For 10 crystals that contain niobium, we calculated the formation energies with PBE, using CP2K 2026.2. The results are collected in the table below. The mean atomic mass listed alongside is simply derived from each formula.

```
crystal       structure  mean atomic mass (u)  formation energy (eV/atom)
Ta3Nb3Sn2          Pmm2                132.37                      -0.045
NbAsI                Cm                 98.24                      -0.239
NbAl3Pt2         Pmc2_1                 94.00                      -0.654
TaNbGa6            Cmme                 86.52                      -0.225
TaNbC2             Pmma                 74.47                      -0.566
Cs3Ta2NbO9        P-3m1                 66.50                      -2.338
Hf2NbWO8             P1                 63.48                      -2.782
Ti4Ta2NbVSi8       Cmmm                 57.62                      -0.420
Zr3Nb3C2N4         P4mm                 52.70                      -1.291
NbVO4            I4_1md                 34.64                      -2.485
```

At the top end of the formation energy values sits Ta3Nb3Sn2 with -0.045 eV/atom. At the bottom end is Hf2NbWO8 with -2.782 eV/atom. As a rule, though not a strict one, the formation energy increases along with the mean atomic mass.

One departure concerns NbAl3Pt2 and Ti4Ta2NbVSi8. With 94.00 u, NbAl3Pt2 has a higher mean atomic mass than Ti4Ta2NbVSi8 with 57.62 u, but its formation energy is lower: -0.654 eV/atom compared with -0.420 eV/atom. The tendency also fails for Hf2NbWO8 compared with Zr3Nb3C2N4. The mean atomic mass of Hf2NbWO8 is higher (63.48 u against 52.70 u), and yet its formation energy is lower than that of Zr3Nb3C2N4 (-2.782 eV/atom against -1.291 eV/atom). The mean formation energy is -2.535 eV/atom among the 3 entries that contain oxygen and -0.491 eV/atom among those that do not.